Table of lattice parameter a and band gap for crystals of space group P3m1 that contain phosphorus

15 crystals of space group P3m1 that contain phosphorus with their lattice parameter a and band gap, calculated with PBE+D3 in CP2K. The mean atomic mass is not a calculated result. It follows from the formula. These calculations do not show whether all of these crystals can be made. Some exist only on paper.

| crystal | a (Å) | band gap (eV) | mean atomic mass (u) |
|---|---|---|---|
| AlGaInP3 | 3.9666 | 0.836 | 50.74 |
| Ga2InP3 | 3.9796 | 0.804 | 57.86 |
| B3SbAsP | 3.4489 | 0.555 | 43.35 |
| GaIn2P3 | 4.0929 | 0.442 | 65.38 |
| GaInBP3 | 3.7566 | 0.178 | 48.05 |
| AlGaSbP | 4.1167 | 0.000 | 62.36 |
| AlGa5PN5 | 3.2897 | 0.000 | 39.72 |
| AlGaPN | 3.5394 | 0.000 | 35.42 |
| In3As2P | 4.2987 | 0.000 | 87.55 |
| ZnGeAsP | 3.9303 | 0.000 | 60.98 |
| ZnSiAsP | 3.8576 | 0.000 | 49.84 |
| BiAsPI | 3.9080 | 0.000 | 110.44 |
| Ga2InAs2P | 4.0885 | 0.000 | 72.51 |
| Al2In4Sb3P3 | 4.3383 | 0.000 | 80.95 |
| AlSbAsP | 3.9117 | 0.000 | 63.66 |

Mostly, a crystal with a larger lattice parameter a also has a higher mean atomic mass. Against the trend, AlGaSbP has a larger lattice parameter a than BiAsPI, 4.1167 Å against 3.9080 Å, while its mean atomic mass of 62.36 u is lower than the 110.44 u of BiAsPI. Lattice parameter a ranges from 3.2897 Å for AlGa5PN5 to 4.3383 Å for Al2In4Sb3P3.